**Table of calculated density, density of states near the Fermi level, Fermi velocity and mean nearest-neighbour distance: crystals that contain silicon**

For 13 crystals that contain silicon, the density, density of states near the Fermi level, Fermi velocity and mean nearest-neighbour distance were calculated with LDA using the unnamed code, and the results are given in the table. Compared with measurements, volumes from LDA are usually slightly too small, and densities slightly too high.

| crystal | density (g/cm³) | DOS within 0.2 eV of the Fermi level (states/eV per atom) | mean Fermi velocity (×10⁵ m/s) | mean nearest-neighbour distance (Å) |
|---|---|---|---|---|
| CoSi2 (fluorite) | 5.2 | 0.330 | 7.675 | 2.2837 |
| Zn2Si (antifluorite) | 5.6 | 0.218 | 10.221 | 2.4893 |
| ZrTiSiN (R3m) | 5.6 | 0.521 | 4.815 | 2.2555 |
| ZrVSiN (R3m) | 5.9 | 0.626 | 3.299 | 2.1955 |
| NiSiAs (half-Heusler) | 6.2 | 0.575 | 5.837 | 2.4164 |
| ZrNbSiN (R3m) | 6.6 | 0.380 | 4.233 | 2.3016 |
| ZrMoSiN (R3m) | 6.9 | 0.717 | 3.179 | 2.2556 |
| FeSi (CsCl type) | 7.0 | 0.351 | 1.926 | 2.3454 |
| ZrRuSiN (R3m) | 7.1 | 0.797 | 2.217 | 2.2124 |
| MnCo2Si (Heusler) | 8.0 | 0.365 | 4.391 | 2.3846 |
| ZrWSiN (R3m) | 9.6 | 0.613 | 3.559 | 2.2545 |
| WSi2 (P6/mmm) | 9.8 | 0.428 | 8.343 | 2.4989 |
| Pt2Si (I4/mmm) | 15.4 | 0.243 | 10.659 | 2.4485 |

The highest Fermi velocity in the table is found for Pt2Si (10.659 ×10⁵ m/s), and the lowest Fermi velocity for FeSi (1.926 ×10⁵ m/s). Crystals with a larger mean nearest-neighbour distance tend to have a higher Fermi velocity as well.

One deviation is seen for FeSi compared with ZrTiSiN: the mean nearest-neighbour distance is larger for FeSi (2.3454 Å) than for ZrTiSiN (2.2555 Å), whereas the Fermi velocity of FeSi (1.926 ×10⁵ m/s) is lower than that of ZrTiSiN (4.815 ×10⁵ m/s). When the table is divided into the 6 crystals that contain zirconium and the others, mean Fermi velocities of 3.550 ×10⁵ m/s and 7.007 ×10⁵ m/s are found, respectively.